Computed ionisation energy, band gap and electron affinity, films that contain germanium

Below are ionisation energy, band gap and electron affinity for 9 films that contain germanium. All values come from PBE calculations run in GPAW 26.7.0. Before these calculations, the structures were relaxed with PBEsol.

\begin{tabular}{lrrrrr}
\hline
crystal & crystal structure & film & ionisation energy (eV) & band gap (eV) & electron affinity (eV) \\
\hline
TiSiGeC(11-20) & P3m1 & 3.6 Å & 3.4 & 0.230 & 3.185 \\
SrAlGeH(11-20) & P3m1 & 4.2 Å & 3.7 & 0.466 & 3.214 \\
Si5Ge(010) & Imm2 & 11.6 Å, H-capped & 4.6 & 0.938 & 3.644 \\
Ge2SnTe2Se(11-20) & P3m1 & 4.2 Å & 4.5 & 0.773 & 3.702 \\
Sc2Ge2Te3Se2(010) & Cm & 8.5 Å & 4.7 & 0.919 & 3.751 \\
ZnGeN2(100) & Pna2\_1 & 8.2 Å & 5.5 & 1.208 & 4.295 \\
TiGe2O6(001) & C2 & 5.8 Å & 7.1 & 2.516 & 4.625 \\
SiGeO4(001) & P2\_1 & 7.0 Å & 8.1 & 3.015 & 5.044 \\
TiGeO4(010) & Cmmm & 9.6 Å & 7.4 & 0.792 & 6.625 \\
\hline
\end{tabular}

The highest ionisation energy belongs to SiGeO4(001) with 8.1 eV, the lowest ionisation energy to TiSiGeC(11-20) with 3.4 eV. For most crystals, the larger the electron affinity, the higher the ionisation energy.

Ge2SnTe2Se(11-20) and Si5Ge(010) go against this. Ge2SnTe2Se(11-20) has the larger electron affinity (3.702 eV against 3.644 eV), yet its ionisation energy, 4.5 eV, is lower than that of Si5Ge(010), 4.6 eV. A mean ionisation energy of 7.5 eV holds for the 3 crystals that contain oxygen. The rest average 4.4 eV.